Effective electron mass and effective hole mass for a set of crystals of space group P2_1/m

In the table below, 7 crystals of space group P2_1/m are listed together with their effective electron mass and effective hole mass, which were calculated with r2SCAN using VASP. Prior to these calculations, all structures were relaxed with PBEsol. It should be noted that the mean atomic mass is taken from the formula rather than from the calculations.

```
crystal	electron mass (mₑ)	hole mass (mₑ)	mean atomic mass (u)
Si2GeN4	0.41	1.13	26
RbHO	0.44	2.03	34
GeSnO4	0.25	2.12	43
CaTeO3	1.00	3.36	43
TaVO5	3.15	2.47	45
SrTeO3	1.22	0.50	53
PbTeO3	1.91	1.30	77
```

For most entries, a larger effective electron mass is accompanied by a higher mean atomic mass. This does not hold for RbHO and GeSnO4. The effective electron mass of RbHO is larger (0.44 mₑ against 0.25 mₑ), but its mean atomic mass is lower (34 u against 43 u).